The table below lists refractive index and birefringence for 16 crystals that contain oxygen. All values were calculated with LDA in Quantum ESPRESSO 7.5. The geometries come from an earlier relaxation with PBE. That is not the method behind the values here.

| crystal | long-wavelength refractive index | birefringence, extraordinary less ordinary index |
|---|---|---|
| KNO3 (R3m) | 1.474 | -0.2039 |
| SiO2 (P3_121) | 1.567 | 0.0064 |
| RbBrO3 (R3m) | 1.658 | -0.1409 |
| Li2O (antifluorite) | 1.711 | 0.0000 |
| SiO2 (rutile) | 1.859 | 0.0455 |
| RbIO3 (R3m) | 1.861 | -0.1333 |
| Li4SO (P4/mmm) | 1.905 | 0.0100 |
| MgZnO2 (R-3m) | 2.041 | -0.0123 |
| LaYO3 (P3m1) | 2.156 | -0.0442 |
| HfO2 (P4_2/mnm) | 2.156 | 0.1331 |
| La2O3 (P-3m1) | 2.188 | -0.0252 |
| YAuO2 (P6_3/mmc) | 2.354 | -0.0855 |
| BaTiO3 (R3m) | 2.362 | -0.1434 |
| BaTiO3 (P4mm) | 2.428 | -0.2218 |
| SrTiO3 (cubic perovskite) | 2.521 | 0.0000 |
| BaTiO3 (cubic perovskite) | 2.618 | 0.0000 |

Knowing the birefringence of a crystal here tells you little about its refractive index.